### Computed density of states near the Fermi level and maximum atomic spin moment, crystals that contain nickel

For 8 crystals that contain nickel, density of states near the Fermi level and maximum atomic spin moment were calculated with PBE, using VASP. The results are collected below. Mean atomic mass follows from the formula alone and is not a result of the calculations.

| crystal | DOS within 0.2 eV of the Fermi level (states/eV per atom) | max. spin moment of an atom (μB) | mean atomic mass (u) |
|---|---|---|---|
| FeCoNiPb (F-43m) | 1.277 | 2.9 | 95.2 |
| Fe3NiPdPt (Pmm2) | 0.608 | 2.9 | 88.0 |
| Co3Ni3Cu2 (P4mm) | 1.211 | 1.7 | 60.0 |
| Fe2Co3Ni3 (P-4m2) | 0.779 | 2.8 | 58.1 |
| MnFe3CoNi3 (P-4m2) | 1.070 | 2.8 | 57.2 |
| Fe7Ni (C2/m) | 0.859 | 2.5 | 56.2 |
| Mn2Ni (I4/mmm) | 1.413 | 1.2 | 56.2 |
| Ni2CuO3 (P-3m1) | 0.433 | 1.3 | 38.2 |

Averaged over the 5 crystals that contain iron, the maximum atomic spin moment is 2.8 μB. For the remaining crystals it is 1.4 μB. In general, the mean atomic mass increases with the maximum atomic spin moment, though not in every case. Compare MnFe3CoNi3 and Co3Ni3Cu2. With 2.8 μB, the maximum atomic spin moment of MnFe3CoNi3 is larger than the 1.7 μB of Co3Ni3Cu2, yet its mean atomic mass, 57.2 u, is lower than 60.0 u.

Some of these crystals exist only on paper. Calculations like these cannot tell whether each of them can be made.